### Calculated band gap and lattice parameter a of crystals of space group F-43m that contain oxygen

Calculations with r2SCAN in VASP gave the band gap and lattice parameter a listed here for 13 crystals of space group F-43m that contain oxygen.

```
crystal     band gap (eV)   a (Å)
NaLaTaFeO6          0.885  7.8824
TiSiO4              4.561  7.8970
KLaTaFeO6           0.946  7.9392
SrLiZrNbO6          2.887  8.0965
NaLaZrHfO6          3.237  8.1957
BaSeO4              4.058  7.6166
CsLaTaFeO6          1.087  8.0915
KNbZnWO6            0.000  7.8959
BaNaZrBiO6          1.905  8.3316
BaSrNiWO6           2.520  7.9899
LaTiRuSnO6          0.000  7.8672
KSrNbSbO6           0.000  8.1780
SrNiWPbO6           2.577  7.9216
```

In this set, the lattice parameter a did not follow the band gap in any recognisable pattern. Of all entries, the lattice parameter a was largest for BaNaZrBiO6 (8.3316 Å) and smallest for BaSeO4 (7.6166 Å). For the crystals that contain zirconium, 3 in all, the mean lattice parameter a came to 8.2079 Å. The others averaged 7.9279 Å.